**Comparison of volume per atom and density across crystals of three elements**

The table below lists the volume per atom and density of 13 crystals of three elements, as calculated with PBE in VASP 6.6.1. The column of mean atomic masses was derived from the formulas, not from the calculations.

```
crystal                     volume per atom (Å³)  density (g/cm³)  mean atomic mass (u)
BeNi3C (Pm-3m)                             10.12             6.47                    39
TaTlO4 (P4/mmm)                            11.62            10.70                    75
Hf2B2O (C2/m)                              12.43            10.54                    79
YRh4Ru2 (I4/mmm)                           16.00            10.42                   100
TlPdN (P6_3/mmc)                           17.08            10.53                   108
YRu3Si (Pm-3m)                             17.70             7.88                    84
Si4PI (F-43m)                              18.32             4.08                    45
SbTe2O3 (P4mm)                             18.85             6.24                    71
ScAl3F (P4mm)                              23.38             2.06                    29
Mg3CdS4 (P1)                               23.80             2.73                    39
B2SbI3 (P-4m2)                             31.37             4.62                    87
In3WTe (Pm-3m)                             31.43             6.93                   131
RbSbCl3 (cubic perovskite)                 34.04             3.06                    63
```

The largest volume per atom in the table is found for RbSbCl3, at 34.04 Å³, and the smallest volume per atom for BeNi3C, at 10.12 Å³. A tendency can be seen in the table: where the density is higher, the volume per atom is usually smaller. If TlPdN is compared with BeNi3C, the tendency is seen to be reversed. The density of TlPdN (10.53 g/cm³) is higher than that of BeNi3C (6.47 g/cm³), whereas its volume per atom (17.08 Å³) is larger than that of BeNi3C (10.12 Å³). The atoms of TlPdN take up more room than those of BeNi3C, yet TlPdN has the higher density. The reason is that its atoms are heavier on average (108 u against 39 u), and density is the mean atomic mass divided by the volume per atom. Another case of this kind is found when In3WTe is compared with Si4PI. The higher density belongs to In3WTe (6.93 g/cm³ versus 4.08 g/cm³), but a volume per atom of 31.43 Å³ is obtained for it, which is larger than the 18.32 Å³ of Si4PI. That In3WTe is denser than Si4PI follows from the mean atomic masses, 131 u and 45 u. The heavier atoms of In3WTe outweigh the effect of its larger volume per atom. The 3 crystals that contain antimony have a mean volume per atom of 28.09 Å³, whereas the mean for the others is 18.19 Å³. With PBE, volumes are usually slightly overestimated, and the densities slightly underestimated.